What follows is a table of 14 crystals that contain sodium. The minimum direct gap, effective electron mass and formation energy given for each were calculated in CP2K 2026.2 with PBEsol.

```
crystal               minimum direct gap (eV)  electron mass (mₑ)  formation energy (eV/atom)
Na2NbBiO6 (R-3)                          1.42                0.58                      -1.801
NaSbO3 (Cmcm)                            0.91                0.47                      -1.343
KNaTe (P4/nmm)                           1.88                0.21                      -0.970
Ba2NaBrO6 (Fm-3m)                        0.74                0.45                      -1.519
NaPdPSe4 (I4/mcm)                        1.08                0.40                      -0.382
Na3TaNb2O9 (Amm2)                        2.46                0.44                      -2.626
Na2TaNbO6 (P4/mmm)                       1.98                0.39                      -2.654
CsNaF2 (R-3m)                            5.59                0.49                      -2.580
Na4LiF5 (R-3m)                           6.34                0.61                      -2.729
NaLiTa2O6 (Cmmm)                         2.86                0.42                      -2.792
Ba2NaClO6 (Fm-3m)                        0.88                0.50                      -1.395
NaZnP (half-Heusler)                     0.48                0.05                      -0.222
NaReO4 (I4_1/amd)                        4.14                2.90                      -1.855
NaLaTi2O6 (P4/mmm)                       2.12                0.57                      -3.128
```

Crystals with a larger minimum direct gap tend to have a lower formation energy, though the rule is not without exceptions. CsNaF2 is an exception: its minimum direct gap is larger than that of NaLaTi2O6 (5.59 eV against 2.12 eV), yet its formation energy is higher, -2.580 eV/atom against -3.128 eV/atom.

Whether all of these crystals can be made is not something a calculation of this kind can show, and some are known only on paper.